## Crystals that contain potassium: birefringence, refractive index and minimum direct gap

Calculated with PBEsol in Quantum ESPRESSO 7.5, the birefringence, refractive index and minimum direct gap of 8 crystals that contain potassium are listed here. Before these calculations, all structures had been relaxed with PBE. Unlike the other columns, mean atomic mass is taken from the formula, not calculated.

```
crystal  structure  birefringence, extraordinary less ordinary index  long-wavelength refractive index  mean atomic mass (u)  minimum direct gap (eV)
KNbO3          R3m                                           -0.1238                             2.276                    36                     3.32
KIO3           R3m                                           -0.1339                             1.883                    43                     2.51
RbKHgO2       I4mm                                            0.2300                             1.748                    71                     2.02
KBrO3          R3m                                           -0.1394                             1.660                    33                     3.84
KAgSnF6      F-43m                                            0.0000                             1.538                    42                     1.64
KClO3          R3m                                           -0.1181                             1.524                    25                     5.16
K2CO3     P6_3/mmc                                           -0.1407                             1.511                    23                     3.24
KAgSiF6      F-43m                                            0.0000                             1.433                    32                     3.23
```

As a rule, though not in every case, the crystals with a higher mean atomic mass have a smaller minimum direct gap. The tendency fails for KNbO3 and KAgSiF6: mean atomic mass 36 u against 32 u, minimum direct gap 3.32 eV against 3.23 eV. The crystal with the higher mean atomic mass, KNbO3, has the larger minimum direct gap. Calculations of this kind do not establish that all of these crystals can be made. Some exist only on paper.